**Films that contain oxygen: ionisation energy, band gap and electron affinity**

In the table, 7 films that contain oxygen are given with their ionisation energy, band gap and electron affinity, which were obtained from EV93 calculations in VASP 6.6.1. Prior to these calculations, the structures were relaxed with HSE06.

| crystal | crystal structure | film | ionisation energy (eV) | band gap (eV) | electron affinity (eV) |
|---|---|---|---|---|---|
| NbGaO4(010) | P2/c | 11.1 Å | 6.739 | 3.0 | 3.779 |
| GaBiO3(001) | Pcca | 19.8 Å | 4.234 | 2.3 | 1.937 |
| Ba3Lu2O6(101) | I4/mmm | 12.6 Å | 3.602 | 2.2 | 1.426 |
| Li2O(001) | Pnma | 5.8 Å | 3.146 | 2.0 | 1.192 |
| SrO2(100) | Cmcm | 5.2 Å | 3.416 | 1.8 | 1.599 |
| CoAs2O6(10-11) | P-31m | 6.1 Å | 5.999 | 1.1 | 4.931 |
| GeO2(10-11) | P3_121 | 13.8 Å | 7.071 | 0.9 | 6.134 |

The highest ionisation energy in the table is found for GeO2(10-11) (7.071 eV), the lowest for Li2O(001) (3.146 eV). A tendency can be seen for the electron affinity to be larger in crystals whose ionisation energy is higher. NbGaO4(010) and CoAs2O6(10-11) go against this. Although the ionisation energy of NbGaO4(010) (6.739 eV) is higher than that of CoAs2O6(10-11) (5.999 eV), a smaller electron affinity is obtained for NbGaO4(010): 3.779 eV against 4.931 eV.